The Fermi velocity and density of states near the Fermi level of crystals of three elements from calculation

For 11 crystals of three elements, the Fermi velocity and density of states near the Fermi level were computed with VASP using rSCAN. The values are collected in the table below. The structures used here are those obtained from a preceding relaxation with r2SCAN. The mean atomic mass is not a calculated result. It follows directly from the chemical formula.

```
crystal	structure	mean atomic mass (u)	mean Fermi velocity (×10⁵ m/s)	DOS within 0.2 eV of the Fermi level (states/eV per atom)
In2BiAs	P-4m2	128	10.24	0.4
ZrTiN2	P4/mmm	42	7.23	0.4
MoSiC	I4mm	45	4.67	0.6
ZrNbIr2	Amm2	142	4.12	0.6
HgRuP2	R3m	91	3.97	0.7
MoSiC2	P-4m2	37	3.75	0.7
AlHgO2	R-3m	65	3.69	0.4
AgAuO2	R-3m	84	3.33	0.4
TiTaN2	P3m1	64	2.78	0.7
ZrNbNi2	Pm	75	1.96	1.0
CdCoO2	P4/mmm	51	1.90	0.2
```

At the upper end of the Fermi velocity values stands In2BiAs with 10.24 ×10⁵ m/s. The lower end is held by CdCoO2, with 1.90 ×10⁵ m/s. Across these crystals, density of states near the Fermi level and Fermi velocity appear to vary independently of one another.